# Data on point defects in crystals that contain magnesium: gap between filled and empty levels and outward shift of the neighbours

This table collects the calculated gap between filled and empty levels and outward shift of the neighbours of 12 point defects in crystals that contain magnesium. All values come from PBE calculations carried out in VASP.

```
crystal     crystal structure                                                      defect  gap between filled and empty levels (eV)  mean outward shift of neighbours (Å)
MgZn2SeS2                P3m1  Se-on-S antisite (next to 3 Mg and 1 Zn), cell of 24 atoms                                     1.702                                   0.1
MgCd4Se5                  R3m           Mg-on-Cd antisite (site 3 of 4), cell of 30 atoms                                     0.855                                  -0.1
MgZnAl4O8                  Cm                   O vacancy (site 4 of 8), cell of 27 atoms                                     2.565                                  -0.1
MgZn2CdSe4              P-42m                         Cd-on-Zn antisite, cell of 32 atoms                                     1.223                                   0.2
MgZnCdO3                 P3m1                                Cd vacancy, cell of 23 atoms                                     0.000                                   0.1
MgGeO3                    R32                         Ge-on-Mg antisite, cell of 40 atoms                                     1.062                                   0.1
MgCdW2O8                   P2            Mg-on-W antisite (4-fold site), cell of 24 atoms                                     0.000                                   0.1
MgZn2Hg3S6               P3m1           Zn-on-Hg antisite (site 3 of 3), cell of 36 atoms                                     0.355                                  -0.2
SrMg2Sb2                P-3m1                                Sr vacancy, cell of 29 atoms                                     0.000                                   0.0
MgZnO2                   R-3m                                Mg vacancy, cell of 27 atoms                                     0.000                                   0.2
MgPbC2N4                 C2/m                                 C vacancy, cell of 31 atoms                                     0.000                                  -0.7
Mg4NbAlO8                 I-4                                Mg vacancy, cell of 27 atoms                                     0.220                                   0.3
```

The 3 crystals that contain selenium have a mean gap between filled and empty levels of 1.260 eV, against 0.467 eV for the rest. No clear pattern links the outward shift of the neighbours to the gap between filled and empty levels in these data.